The table lists the elastic constant C12, formation energy and Debye temperature of 12 crystals of space group P-43m. All values were calculated with PBEsol in VASP 6.6.1.

```
crystal    C12 (GPa)  formation energy (eV/atom)  elastic Debye temperature (K)
Y3GaN4           114                       -1.20                          331.7
Sn5C3             70                        0.95                          284.1
Mg3Ag2Se4         44                       -0.77                          190.1
SrLiIn3P4         43                       -0.39                          207.7
MgBe3Te4          40                       -0.40                          269.7
Si3Sn5            39                        0.13                          272.3
Si3Bi4            34                        0.31                          169.1
KSrIn3P4          30                       -0.07                          165.9
Na3CaYTe4         23                       -0.95                          132.1
TaCu3S4           16                       -0.63                          280.4
Cs4SnS4            9                       -1.02                          135.0
Na3TaS4            2                       -1.07                          138.7
```

In most pairs of crystals, the one with the higher Debye temperature also had the higher elastic constant C12. TaCu3S4 and Mg3Ag2Se4 did not fit this. The Debye temperature of TaCu3S4 was higher (280.4 K against 190.1 K), but its elastic constant C12, 16 GPa, was lower than the 44 GPa of Mg3Ag2Se4. Another exception was found for Si3Sn5, which had a higher Debye temperature than SrLiIn3P4 (272.3 K and 207.7 K) but an elastic constant C12 that was lower (39 GPa and 43 GPa). The elastic constant C12 was highest for Y3GaN4 and lowest for Na3TaS4, with values of 114 GPa and 2 GPa. Sn5C3 and TaCu3S4 showed that a similar Debye temperature (284.1 K against 280.4 K) need not mean a similar elastic constant C12: they had 70 GPa and 16 GPa.